r2SCAN calculations in the unnamed plane-wave code give the mean nearest-neighbour distance and work function of the 15 films with (001) faces listed here.

| crystal | crystal structure | film | mean nearest-neighbour distance (Å) | work function (eV) |
|---|---|---|---|---|
| AlAg8(001) | I4/mmm | 4.1 Å | 2.77 | 4.3 |
| Ta2VC3(001) | Immm | 9.2 Å | 2.10 | 3.7 |
| AlPd8(001) | I4/mmm | 3.9 Å | 2.57 | 4.9 |
| Pd(001) | fcc | 5.9 Å | 2.74 | 5.1 |
| Co2PtSi6(001) | Immm | 11.5 Å | 2.29 | 5.0 |
| Al2Ru(001) | Fddd | 8.8 Å | 2.56 | 4.5 |
| YSc2N3(001) | Immm | 14.7 Å | 2.21 | 3.6 |
| GaPt(001) | – | 8 Å, Pt at the surface | 2.54 | 4.7 |
| CoNiSi2(001) | P2_1 | 13.4 Å | 2.29 | 4.8 |
| Ti2N(001) | rutile | 6.0 Å | 1.97 | 3.1 |
| TiCu(001) | – | 12 Å, Ti at the surface | 2.58 | 4.2 |
| La(001) | fcc | 7.7 Å | 3.52 | 2.7 |
| Th3Hf2Ge10(001) | – | 10 Å, Hf at the surface | 2.71 | 4.3 |
| Te(001) | Pm-3m | 12.8 Å | 3.10 | 4.8 |
| Sn4S5(001) | I4/m | 5.5 Å | 2.58 | 4.8 |

The work function ranges from 2.7 eV for La(001) to 5.1 eV for Pd(001). In this table, work function and mean nearest-neighbour distance show no clear relation.